## Computed density, band gap and lattice parameter a, crystals of space group R3m that contain antimony

For 7 crystals of space group R3m that contain antimony, density, band gap and lattice parameter a were calculated with optB86b-vdW, using VASP 6.6.1. The results are collected below. The mean atomic mass needs no calculation, since it follows from each formula. Calculations of this kind do not show whether all of these crystals can be made. Some exist only on paper.

| crystal | density (g/cm³) | band gap (eV) | mean atomic mass (u) | a (Å) |
|---|---|---|---|---|
| InAlSb2 | 4.92 | 0.262 | 96.33 | 4.51 |
| GaBSbAs | 5.55 | 0.672 | 69.30 | 3.87 |
| AlGaSbAs | 4.59 | 0.000 | 73.35 | 4.22 |
| GeSb2Se4 | 5.78 | 0.241 | 90.29 | 4.02 |
| SnBiSbTe4 | 6.85 | 0.243 | 137.12 | 4.40 |
| GaInSb2 | 5.48 | 0.000 | 107.02 | 4.50 |
| GaInSbAs | 5.39 | 0.000 | 95.31 | 4.35 |

Crystals with higher mean atomic masses mostly have larger lattice parameters a as well. SnBiSbTe4 and InAlSb2 go against this. SnBiSbTe4 has the higher mean atomic mass (137.12 u against 96.33 u), yet its lattice parameter a, 4.40 Å, is smaller than that of InAlSb2, 4.51 Å. The lattice parameter a ranges from 3.87 Å for GaBSbAs to 4.51 Å for InAlSb2. Crystals that contain indium, 3 in number, average 4.45 Å in lattice parameter a, compared with 4.13 Å for the rest.